We ran PBE+D3(BJ) calculations in VASP for 8 crystals that contain tellurium, and the table gives their density and formation energy.

```
crystal,structure,density (g/cm³),formation energy (eV/atom)
Mo2TeSe3,P-6m2,7.4,-0.5569
Zr4TeSe4S3,Cm,5.2,-1.2457
NbSnTe4,P3m1,7.1,-0.1853
Nb4TeSeS6,P3m1,5.4,-1.0230
BiSbTe3,R3m,7.3,-0.1761
TaWMo2Te8,Pm,8.9,-0.2359
ScVTe2Se2,P-6m2,6.1,-0.6880
AuBiTe2,P3m1,8.4,0.0877
```

The highest density in the table belongs to TaWMo2Te8, at 8.9 g/cm³. At the other end is Zr4TeSe4S3, with 5.2 g/cm³. There is a tendency for the density to be higher in crystals whose formation energy is higher.

An exception appears with NbSnTe4 (formation energy −0.1853 eV/atom, density 7.1 g/cm³) and Mo2TeSe3 (formation energy −0.5569 eV/atom, density 7.4 g/cm³): the crystal with the higher formation energy, NbSnTe4, has the lower density. For the 4 crystals that contain selenium, the mean density is 6.0 g/cm³. For all other crystals it is 7.9 g/cm³.